**Films that contain titanium: band gap, electron affinity and ionisation energy**

The 8 films that contain titanium in the table below are compared by their band gap, electron affinity and ionisation energy, which were computed with SIESTA at the PBE+U level. These calculations start from crystal structures which had been relaxed with PBE beforehand.

```
crystal         crystal structure    film  band gap (eV)  electron affinity (eV)  ionisation energy (eV)
SrTiO3(100)                I4/mcm  11.1 Å            2.8                    3.08                   5.905
TiGe2O6(001)                   C2   5.9 Å            2.9                    4.82                   7.686
HfTiO4(100)                 I-4m2   5.9 Å            3.0                    3.46                   6.426
Sr2HfTiO6(100)               I4/m   8.5 Å            3.1                    2.58                   5.728
TiZnO3(010)                Pna2_1   7.6 Å            3.2                    3.81                   6.982
Mg2Ti3O8(100)                C2/m   4.9 Å            3.2                    1.99                   5.228
ZrTiO4(100)                Pmn2_1   7.9 Å            3.9                    3.14                   7.079
MgTiO3(100)                  C2/m   6.3 Å            4.1                    3.19                   7.309
```

The two ends of the range of band gap are MgTiO3(100), with the largest band gap of 4.1 eV, and SrTiO3(100), with the smallest band gap of 2.8 eV. For these crystals, the ionisation energy and the band gap vary without any clear connection to each other. A useful comparison is between TiZnO3(010) and ZrTiO4(100): their ionisation energy is very similar at 6.982 eV and 7.079 eV, while their band gap is clearly different at 3.2 eV and 3.9 eV.